## Survey of crystals that contain oxygen: formation energy and band gap on the k-point mesh

For 12 crystals that contain oxygen, the formation energy and band gap on the k-point mesh were calculated with PBE+U, using VASP. The table collects the results. Zero stands for any gap under 0.1 eV.

| crystal | structure | formation energy (eV/atom) | gap on the k-point mesh (eV) |
|---|---|---|---|
| K3GdP2O8 | P2_1/m | -2.982 | 4.9 |
| SrNiGeO4 | Pnma | -2.297 | 2.9 |
| Ba4TaCrO8 | Cmmm | -3.157 | 2.8 |
| VAlFeO4 | Imma | -2.586 | 1.6 |
| VAgW2O8 | C2/c | -2.025 | 1.5 |
| Sr2Cr2O5 | Pbam | -2.646 | 1.2 |
| Ca2FeCoO5 | Cc | -2.337 | 1.1 |
| V2CrCoO8 | C2/m | -2.079 | 0.6 |
| NaDyCrO4 | Cmme | -2.696 | 0.6 |
| MnRe6Pb2O18 | R-3m | -1.881 | 0.0 |
| Mn7BiO12 | Cm | -1.941 | 0.0 |
| Mn2Co3RuO8 | C2/m | -1.592 | 0.0 |

- The formation energy and the band gap on the k-point mesh tend to move in opposite directions: a higher formation energy usually comes with a smaller band gap on the k-point mesh.
- SrNiGeO4 and NaDyCrO4 go against the tendency. With -2.297 eV/atom against -2.696 eV/atom, the formation energy of SrNiGeO4 is higher, while its band gap on the k-point mesh, 2.9 eV, is larger than that of NaDyCrO4, 0.6 eV.
- For the band gap on the k-point mesh, the mean is 0.0 eV over the 3 crystals that contain manganese and 1.9 eV over all others.